## Computed values of Young's modulus and elastic constant C11 for crystals of space group P-3m1

The Young's modulus and elastic constant C11 of 16 crystals of space group P-3m1 were calculated with SevenNet-l3i5 by means of SevenNet. The values are reported in the table below.

| crystal | Young's modulus (GPa) | C11 (GPa) |
|---|---|---|
| Ag3Bi2SbTe6 | 46 | 72.43 |
| Ag3Bi2SbSe6 | 42 | 82.88 |
| Ag3Bi2SbS6 | 41 | 93.80 |
| Sr2MnSnO6 | 49 | 116.81 |
| Dy2CF2 | 129 | 199.79 |
| Nb4BPS2 | 164 | 202.20 |
| AlGaIn2O4 | 152 | 217.86 |
| Al3Ni2Rh | 103 | 235.74 |
| Sr3ZrNb2O9 | 171 | 247.47 |
| Ba2SrZr3O9 | 215 | 261.80 |
| Ba3Zr2SnO9 | 220 | 262.74 |
| ScAl2InO6 | 234 | 288.32 |
| MnFe2Ni9 | 209 | 323.25 |
| TiNb5N6 | 195 | 366.23 |
| AlCo2 | 183 | 366.72 |
| Co3Ni2Ru | 210 | 391.06 |

The elastic constant C11 ranges from 72.43 GPa for Ag3Bi2SbTe6 to 391.06 GPa for Co3Ni2Ru. The Young's modulus and the elastic constant C11 are broadly related in the same sense, a higher Young's modulus usually going with a higher elastic constant C11. Comparison of Ba2SrZr3O9 with AlCo2 shows a departure from this pattern. The Young's modulus of Ba2SrZr3O9 is higher (215 GPa compared with 183 GPa), whereas its elastic constant C11 is lower (261.80 GPa compared with 366.72 GPa).